Computed distance to the site's neighbours and change in volume per atom, lithium-doped crystals

Below are 15 lithium-doped crystals with their distance to the site's neighbours and change in volume per atom, all calculated with PBEsol using the unnamed plane-wave code.

```
crystal,crystal structure,defect,mean distance to neighbours (Å),change in volume (%)
AuSn,NiAs type,"Li-doped, cell of 32 atoms",2.797,-0.709
AlN,zinc blende,"Li-doped, cell of 54 atoms",2.052,0.600
SnSe,rock salt,"Li-doped, cell of 32 atoms",2.904,-1.048
B,R-3m,"Li-doped, cell of 48 atoms",2.048,0.380
Mg4Pd3,R-3,"Li-doped, cell of 28 atoms",2.981,1.119
In,I4/mmm,"Li-doped, cell of 32 atoms",3.235,-1.242
Mo,bcc,"Li-doped, cell of 32 atoms",2.728,-0.606
InSb,zinc blende,"Li-doped, cell of 32 atoms",2.649,-2.045
MnPd,CsCl type,"Li-doped, cell of 32 atoms",2.636,-0.136
Cu2ZnSnSe4,I-4,"Li-doped, cell of 40 atoms",2.485,-1.496
SrCuO2,P4/mmm,"Li-doped, cell of 32 atoms",2.035,-0.082
Al2NiO4,spinel,"Li-doped, cell of 28 atoms",1.941,-0.974
W,bcc,"Li-doped, cell of 32 atoms",2.734,-0.600
Mg3Ni3As4,P-43m,"Li-doped, cell of 30 atoms",2.730,-0.766
Mg3ZnO4,Cmmm,"Li-doped, cell of 48 atoms",2.162,-0.463
```

The largest change in volume per atom belongs to Li-doped Mg4Pd3, at 1.119 %, and the smallest change in volume per atom to Li-doped InSb, at -2.045 %. In this table, distance to the site's neighbours and change in volume per atom show no clear relation. A near-equal distance to the site's neighbours (2.649 Å against 2.636 Å) does not give Li-doped InSb and Li-doped MnPd a similar change in volume per atom. It is -2.045 % for Li-doped InSb and -0.136 % for Li-doped MnPd.